The table lists the electronic permittivity, static permittivity, birefringence and minimum optical phonon frequency of 9 crystals that contain silicon, all calculated with r2SCAN in the unnamed plane-wave code.

| crystal | electronic relative permittivity | static relative permittivity | birefringence, extraordinary less ordinary index | min. optical phonon at Γ (cm⁻¹) |
|---|---|---|---|---|
| SiSe2 (P3_221) | 6.70 | 9 | 0.2030 | 36.3 |
| HfSiO4 (F-43m) | 2.16 | 4 | 0.0000 | 44.2 |
| SiS2 (P3_221) | 5.39 | 8 | 0.1175 | 64.3 |
| Li2SiF6 (P321) | 1.93 | 6 | -0.0072 | 94.3 |
| SiS2 (I-42d) | 4.85 | 7 | 0.0245 | 124.1 |
| SiO2 (P3_221) | 2.38 | 4 | 0.0087 | 129.2 |
| SiGeO4 (I4_1md) | 3.60 | 12 | 0.0700 | 199.3 |
| SiC (P6_3mc) | 6.62 | 10 | 0.0500 | 199.8 |
| SiO2 (rutile) | 3.26 | 11 | 0.0461 | 232.0 |

Where the birefringence is higher, the static permittivity tends to be higher too. The tendency fails for SiS2 (P3_221) against SiO2 (rutile): the birefringence of SiS2 (P3_221) is higher (0.1175 versus 0.0461), and still its static permittivity is lower (8 versus 11). Down the group, the static permittivity goes up steadily: SiO2 (P3_221) 4, SiS2 (P3_221) 8, SiSe2 9.